The values of density, formation energy and volume per atom shown here for 10 crystals that contain indium were obtained from calculations with LDA, run in CP2K. The mean atomic mass depends only on the formula of a crystal and is therefore not part of the calculated results.

| crystal | structure | density (g/cm³) | formation energy (eV/atom) | volume per atom (Å³) | mean atomic mass (u) |
|---|---|---|---|---|---|
| In4Sb3As | R3m | 5.8 | −0.116 | 32.204 | 112.4 |
| Ga6InSb5P2 | R3m | 5.4 | −0.138 | 26.211 | 86.0 |
| In3SbAsP | Imm2 | 5.5 | −0.148 | 28.610 | 95.4 |
| AlIn4AsP4 | Cm | 4.7 | −0.287 | 24.294 | 68.5 |
| AlGa2InAs4 | P-42m | 5.1 | −0.326 | 23.509 | 72.6 |
| InBiTeSe2 | R3m | 7.3 | −0.327 | 27.701 | 121.9 |
| Al5In3As8 | Amm2 | 4.6 | −0.380 | 24.138 | 67.4 |
| In2PBr | Pmn2_1 | 5.0 | −0.386 | 28.110 | 85.1 |
| Al3GaInP5 | R3m | 3.3 | −0.492 | 20.881 | 42.0 |
| GaInS2 | P6_3mc | 4.5 | −0.670 | 22.801 | 62.2 |

- As a rule, though not without exceptions, the mean atomic mass is higher for crystals whose density is higher.
- The tendency does not hold for AlGa2InAs4 and In2PBr. Although the density of AlGa2InAs4 is higher (5.1 g/cm³ compared with 5.0 g/cm³), its mean atomic mass of 72.6 u is lower than the 85.1 u of In2PBr.
- Mean atomic mass divided by volume per atom gives the density. For mass in u and volume in Å³, the conversion factor to g/cm³ is 1.6605.